The table below lists the minimum direct gap and volume per atom of 17 crystals of four elements, all calculated with PBE+U in VASP 6.6.1.

<table>
<tr><th>crystal</th><th>structure</th><th>minimum direct gap (eV)</th><th>volume per atom (Å³)</th></tr>
<tr><td>CdPb2SeS2</td><td>P3m1</td><td>0.71</td><td>25.709</td></tr>
<tr><td>MgZn5Te3Se3</td><td>P3m1</td><td>0.82</td><td>26.697</td></tr>
<tr><td>BaTiSO2</td><td>P4/mmm</td><td>1.18</td><td>16.815</td></tr>
<tr><td>BaTiAl2O6</td><td>R32</td><td>1.58</td><td>11.077</td></tr>
<tr><td>YBi2ClO4</td><td>P4/mmm</td><td>1.66</td><td>17.211</td></tr>
<tr><td>ScGaCu2O4</td><td>P-3m1</td><td>2.09</td><td>12.250</td></tr>
<tr><td>ZrTiPb2O6</td><td>P4/mmm</td><td>2.26</td><td>13.705</td></tr>
<tr><td>AlGaCu2O4</td><td>P-3m1</td><td>2.76</td><td>10.796</td></tr>
<tr><td>Sr3Ti2SnO9</td><td>P4/mmm</td><td>2.77</td><td>13.031</td></tr>
<tr><td>CsLiCrO4</td><td>F-43m</td><td>3.06</td><td>19.871</td></tr>
<tr><td>BaZrAl2O6</td><td>R32</td><td>3.09</td><td>11.122</td></tr>
<tr><td>BaHf2SnO6</td><td>P4/mmm</td><td>3.18</td><td>14.489</td></tr>
<tr><td>BaHfAl2O6</td><td>R32</td><td>3.21</td><td>11.076</td></tr>
<tr><td>SrHf2PbO6</td><td>Pmm2</td><td>3.41</td><td>14.361</td></tr>
<tr><td>Mg2TiSiO6</td><td>R3</td><td>3.64</td><td>9.835</td></tr>
<tr><td>Mg2SiGeO6</td><td>R3</td><td>4.44</td><td>9.591</td></tr>
<tr><td>Mg2ZrSiO6</td><td>R3</td><td>4.69</td><td>10.233</td></tr>
</table>

Of all entries, Mg2ZrSiO6 shows the largest minimum direct gap (4.69 eV). At the other end stands CdPb2SeS2, with 0.71 eV. A larger volume per atom usually goes with a smaller minimum direct gap in this table. The trend does not hold for CsLiCrO4 and BaTiAl2O6. Although the volume per atom of CsLiCrO4 is larger (19.871 Å³ compared with 11.077 Å³), its minimum direct gap of 3.06 eV is larger than the 1.58 eV of BaTiAl2O6. BaTiAl2O6 and BaHfAl2O6 have nearly the same volume per atom (11.077 Å³ and 11.076 Å³) but clearly different minimum direct gaps (1.58 eV and 3.21 eV). In the sequence BaTiAl2O6 1.58 eV, BaZrAl2O6 3.09 eV, BaHfAl2O6 3.21 eV, where a single element descends its group, each step increases the minimum direct gap.